I ran PBE calculations in VASP 6.6.1 for 12 crystals of space group P4mm, and the table collects their bulk modulus and electronic permittivity. The mean atomic mass needs no calculation and follows directly from each formula. I can't tell from these calculations whether all of the crystals can be made. Some of them have so far only been described on paper.

| crystal | mean atomic mass (u) | bulk modulus (GPa) | electronic relative permittivity |
|---|---|---|---|
| CsTlBrCl | 113.2 | 11.01 | 3.19 |
| Cs2Na2TeS | 78.6 | 16.83 | 4.14 |
| K2Ca2AsP | 44.0 | 23.28 | 5.71 |
| BaCa2AsP | 64.7 | 27.85 | 6.45 |
| NaTi2BiO6 | 42.4 | 62.49 | 5.20 |
| BaCaTi2O6 | 36.9 | 70.67 | 5.46 |
| Sr2TiPbO6 | 52.6 | 79.94 | 5.26 |
| RbTaO3 | 62.9 | 86.64 | 5.04 |
| TaNbAs2O10 | 41.7 | 99.16 | 4.33 |
| TaNbP2O10 | 35.4 | 103.56 | 3.99 |
| Li2TaNbO6 | 38.4 | 117.52 | 4.52 |
| Mg2ZnCdO4 | 36.3 | 125.92 | 4.65 |

- Electronic permittivity ranges from 3.19 for CsTlBrCl up to 6.45 for BaCa2AsP.
- In this set, bulk modulus and electronic permittivity do not seem to be related in any clear way.
- Of the entries, 3 contain calcium. Their mean electronic permittivity is 5.87, while the other crystals come to 4.48.